Crystals of space group R3m and their elastic constant C12, elastic constant C44 and volume per atom

Here are 16 crystals of space group R3m. The columns show elastic constant C12, elastic constant C44 and volume per atom. These are calculated values. The method is PET-OMat-S, and the program is UPET 0.3.1. One column is not computed: the mean atomic mass. It is taken from the formula.

\begin{tabular}{lrrrr}
\hline
crystal & C12 (GPa) & mean atomic mass (u) & C44 (GPa) & volume per atom (Å³) \\
\hline
K4CdAsP & 8.75 & 53.5 & 4.72 & 38.17 \\
Mn2CdPdSb2 & 51.62 & 95.4 & 6.61 & 22.68 \\
ZrTaSiC & 118.23 & 78.1 & 12.75 & 15.14 \\
MgZnTeSe & 32.64 & 74.1 & 14.73 & 28.43 \\
GaInSbN & 50.06 & 80.1 & 20.05 & 22.41 \\
Be3Cd2TeS4 & 37.16 & 50.8 & 24.91 & 20.06 \\
Be3CdSe2S2 & 33.22 & 45.2 & 31.01 & 18.44 \\
Al5Ga3B2As10 & 43.10 & 55.7 & 38.47 & 21.73 \\
CrInFeO4 & 164.12 & 41.0 & 49.40 & 12.56 \\
VCoNiSi3 & 110.82 & 42.1 & 64.55 & 13.22 \\
ScAlGa2N4 & 127.30 & 33.4 & 112.43 & 9.88 \\
AlB4PN4 & 134.83 & 15.7 & 151.45 & 7.96 \\
Zr3HfCN3 & 133.15 & 63.3 & 156.96 & 12.27 \\
Zr3HfC3N & 115.08 & 62.8 & 166.82 & 12.73 \\
ZrHf6C4N3 & 127.63 & 89.4 & 172.63 & 12.25 \\
Ti2NbMoC4 & 158.43 & 41.6 & 189.01 & 10.56 \\
\hline
\end{tabular}

A larger volume per atom mostly goes with a lower elastic constant C44. The link is not strict. Al5Ga3B2As10 and ZrTaSiC break this trend. Al5Ga3B2As10 has the larger volume per atom of the two, 21.73 Å³ against 15.14 Å³. Yet its elastic constant C44 is higher: 38.47 GPa against 12.75 GPa. Zr3HfC3N and ScAlGa2N4 likewise go against the tendency. The volume per atom of Zr3HfC3N is 12.73 Å³, and that of ScAlGa2N4 is 9.88 Å³. The larger volume per atom belongs to Zr3HfC3N. Even so, Zr3HfC3N has the higher elastic constant C44. Its value is 166.82 GPa, compared with 112.43 GPa for ScAlGa2N4. The top value of the elastic constant C44 belongs to Ti2NbMoC4: 189.01 GPa. The bottom value belongs to K4CdAsP: 4.72 GPa. CrInFeO4 and Zr3HfC3N are close in volume per atom, with 12.56 Å³ and 12.73 Å³. They differ clearly in elastic constant C44. The values are 49.40 GPa and 166.82 GPa.